For 15 crystals of space group P4_2/mnm we calculated the band gap and mean nearest-neighbour distance with PBE in Quantum ESPRESSO 7.5, and the table collects the results. The column with the mean atomic mass needs no calculation at all. You can read it off the formula.

<table>
<tr><th>crystal</th><th>mean atomic mass (u)</th><th>band gap (eV)</th><th>mean nearest-neighbour distance (Å)</th></tr>
<tr><td>Li2TiF6</td><td>19.5</td><td>4.497</td><td>1.9252</td></tr>
<tr><td>SiO2</td><td>20.0</td><td>5.076</td><td>1.7724</td></tr>
<tr><td>CuH2</td><td>21.9</td><td>0.000</td><td>1.6445</td></tr>
<tr><td>CrO2</td><td>28.0</td><td>0.000</td><td>1.9086</td></tr>
<tr><td>Li3AuO3</td><td>38.0</td><td>1.878</td><td>1.9522</td></tr>
<tr><td>MoO2</td><td>42.6</td><td>0.000</td><td>2.0125</td></tr>
<tr><td>BeSe</td><td>44.0</td><td>2.921</td><td>2.2222</td></tr>
<tr><td>MgNb2S6</td><td>44.7</td><td>0.000</td><td>2.4167</td></tr>
<tr><td>CaBi2O6</td><td>61.6</td><td>0.000</td><td>2.1729</td></tr>
<tr><td>TaO2</td><td>71.0</td><td>0.000</td><td>2.0243</td></tr>
<tr><td>WO2</td><td>71.9</td><td>0.000</td><td>1.9843</td></tr>
<tr><td>MgNb2Se6</td><td>76.0</td><td>0.000</td><td>2.5471</td></tr>
<tr><td>Nb2ZnSe6</td><td>80.6</td><td>0.000</td><td>2.5592</td></tr>
<tr><td>Ta2Al</td><td>129.6</td><td>0.000</td><td>2.6649</td></tr>
<tr><td>Ta</td><td>180.9</td><td>0.000</td><td>2.7344</td></tr>
</table>

The mean nearest-neighbour distance is largest for Ta (2.7344 Å) and smallest for CuH2 (1.6445 Å). Roughly speaking, the crystals that have the higher mean atomic mass are also the ones with the larger mean nearest-neighbour distance, though there are exceptions. One pair that breaks the pattern is WO2 and BeSe. The mean atomic mass of WO2 is 71.9 u and that of BeSe is 44.0 u, yet the mean nearest-neighbour distance of WO2, 1.9843 Å, is smaller than the 2.2222 Å of BeSe. Comparing CuH2 with Li2TiF6 likewise goes against the trend. With 21.9 u, CuH2 has a higher mean atomic mass than Li2TiF6 at 19.5 u, but CuH2 ends up with a mean nearest-neighbour distance of 1.6445 Å, which is smaller than the 1.9252 Å we get for Li2TiF6. The mean nearest-neighbour distance in CrO2 1.9086 Å, MoO2 2.0125 Å, WO2 1.9843 Å, where one element steps down its group, neither increases nor decreases throughout.

Keep in mind that PBE usually gives band gaps smaller than measured.